Listed below are the density and mean nearest-neighbour distance of 11 crystals that contain rubidium, as calculated with PET-OMat-S+D3(BJ) in UPET. The column for mean atomic mass comes straight from the formula of each crystal, not from the calculations.

| crystal | mean atomic mass (u) | density (g/cm³) | mean nearest-neighbour distance (Å) |
|---|---|---|---|
| Rb2SnPbI6 (P4/mmm) | 126 | 4.3 | 3.358 |
| Rb2LaAgCl6 (Fm-3m) | 63 | 3.3 | 2.924 |
| Rb2Al2Sb2O7 (P-3m1) | 45 | 4.1 | 1.991 |
| RbAlF4 (P4/mbm) | 31 | 3.7 | 1.997 |
| Rb2HgO2 (I4/mmm) | 81 | 5.4 | 2.304 |
| RbKCl2 (R-3m) | 49 | 2.4 | 3.186 |
| Rb2InAgCl6 (Fm-3m) | 61 | 3.6 | 2.777 |
| RbKLa2Te4 (C2/m) | 114 | 4.9 | 3.301 |
| RbKH2 (P4/mmm) | 32 | 2.2 | 2.887 |
| Rb3LiGe4 (Pnma) | 69 | 3.7 | 2.945 |
| RbBr (CsCl type) | 83 | 4.0 | 3.559 |

The largest mean nearest-neighbour distance in the table belongs to RbBr, at 3.559 Å, and the smallest to Rb2Al2Sb2O7, at 1.991 Å. On the whole, mean nearest-neighbour distance follows mean atomic mass: where the mean atomic mass is higher, the mean nearest-neighbour distance tends to be larger. Not every pair follows this. Rb2HgO2 has a higher mean atomic mass than RbKCl2, 81 u against 49 u, yet its mean nearest-neighbour distance is smaller: 2.304 Å against 3.186 Å.